### Computed mean nearest-neighbour distance and work function for a set of films that contain gold

The table below summarises the mean nearest-neighbour distance and work function of 17 films that contain gold. All values were obtained from PBEsol calculations performed in Quantum ESPRESSO.

```
crystal             crystal structure                     film  mean nearest-neighbour distance (Å)  work function (eV)
Au4Pd(001)                       C2/m                   18.0 Å                               2.7929               5.168
Au3Pd2(100)                         –   8 Å, Pd at the surface                               2.7434               5.148
MnAu4(110)                       I4/m                    9.1 Å                               2.7418               4.986
CuAu2(0001)                     P-3m1                   13.2 Å                               2.6451               4.983
InAgAu(11-20)                     R3m                    4.7 Å                               2.7431               4.656
CuAuSn2(001)                     Pnnm                    8.6 Å                               2.6615               4.543
Ni6Cu2AuSn3(10-10)              P-3m1                    3.6 Å                               2.4173               4.482
LiAuSn2(10-10)                  P-3m1                    3.8 Å                               2.6571               4.286
Ti2AuPt(110)                   P4/mmm                    8.0 Å                               2.6840               4.216
Hf2Au(001)                     I4/mmm                   11.6 Å                               2.9161               4.131
Tl2Cd3Au5(11-20)                    –   8 Å, Tl at the surface                               2.8187               4.124
In4Au(110)                       Ccce                    8.3 Å                               2.7691               4.025
In2CuAu(10-10)                  P-3m1                   10.9 Å                               2.6268               4.023
Y3Au2(100)                          –   8 Å, Au at the surface                               2.9040               3.487
Ca2Au2Pb(100)                  P4/mbm                    4.0 Å                               2.9377               3.386
K2Au3(100)                          –   7 Å, Au at the surface                               2.9389               3.219
Sr4AlAuC2(001)                      –  10 Å, Al at the surface                               2.4596               2.389
```

Of the crystals considered, K2Au3(100) has the largest mean nearest-neighbour distance, at 2.9389 Å, whereas Ni6Cu2AuSn3(10-10) has the smallest, at 2.4173 Å. The work function and the mean nearest-neighbour distance do not appear to be related in any systematic way here.